# Calculated outward shift of the neighbours and maximum shift of a host atom for point defects in crystals that contain potassium

The table lists outward shift of the neighbours and maximum shift of a host atom for 13 point defects in crystals that contain potassium. All values were calculated with PET-OMat-S in UPET.

```json
[
  {"crystal": "KNaSb2O6", "crystal structure": "R3", "defect": "Sb vacancy (site 1 of 2), cell of 29 atoms", "mean outward shift of neighbours (Å)": 0.21, "max. shift of a host atom (Å)": 0.801},
  {"crystal": "KPb2", "crystal structure": "cubic Laves", "defect": "Pb vacancy, cell of 23 atoms", "mean outward shift of neighbours (Å)": 0.11, "max. shift of a host atom (Å)": 0.154},
  {"crystal": "KNaNbSbO6", "crystal structure": "F-43m", "defect": "Na-on-Nb antisite, cell of 40 atoms", "mean outward shift of neighbours (Å)": 0.10, "max. shift of a host atom (Å)": 0.338},
  {"crystal": "K5Br2Cl3", "crystal structure": "C2/m", "defect": "Br-on-Cl antisite (site 2 of 2), cell of 30 atoms", "mean outward shift of neighbours (Å)": 0.07, "max. shift of a host atom (Å)": 0.089},
  {"crystal": "KNaH2S2", "crystal structure": "Pm", "defect": "H vacancy (site 2 of 2), cell of 35 atoms", "mean outward shift of neighbours (Å)": 0.05, "max. shift of a host atom (Å)": 0.800},
  {"crystal": "KSnP", "crystal structure": "P6_3mc", "defect": "K vacancy, cell of 23 atoms", "mean outward shift of neighbours (Å)": 0.03, "max. shift of a host atom (Å)": 0.052},
  {"crystal": "K2NaCl3", "crystal structure": "P-3m1", "defect": "Cl vacancy (next to 3 K and 3 Na), cell of 23 atoms", "mean outward shift of neighbours (Å)": 0.03, "max. shift of a host atom (Å)": 0.067},
  {"crystal": "KZnP", "crystal structure": "P6_3/mmc", "defect": "K vacancy, −1% biaxial strain in the (0001) plane, cell of 23 atoms", "mean outward shift of neighbours (Å)": 0.01, "max. shift of a host atom (Å)": 0.079},
  {"crystal": "KLiTe", "crystal structure": "P4/nmm", "defect": "Te vacancy, +1.5% biaxial strain in the (001) plane, cell of 23 atoms", "mean outward shift of neighbours (Å)": 0.00, "max. shift of a host atom (Å)": 0.038},
  {"crystal": "K4HgP2", "crystal structure": "R-3m", "defect": "Hg vacancy, cell of 27 atoms", "mean outward shift of neighbours (Å)": -0.03, "max. shift of a host atom (Å)": 0.177},
  {"crystal": "K2CuAs", "crystal structure": "Cmcm", "defect": "As-on-Cu antisite, cell of 32 atoms", "mean outward shift of neighbours (Å)": -0.03, "max. shift of a host atom (Å)": 0.344},
  {"crystal": "K2NaGaP2", "crystal structure": "Ibam", "defect": "Na vacancy, cell of 23 atoms", "mean outward shift of neighbours (Å)": -0.10, "max. shift of a host atom (Å)": 0.283},
  {"crystal": "KLiBi2O6", "crystal structure": "R3", "defect": "Li-on-Bi antisite (site 2 of 2), cell of 30 atoms", "mean outward shift of neighbours (Å)": -0.41, "max. shift of a host atom (Å)": 1.606}
]
```

The largest outward shift of the neighbours in the table belongs to the Sb vacancy in KNaSb2O6. The smallest belongs to the Li-on-Bi antisite in KLiBi2O6. Is maximum shift of a host atom related to outward shift of the neighbours in this table? Not in any clear way.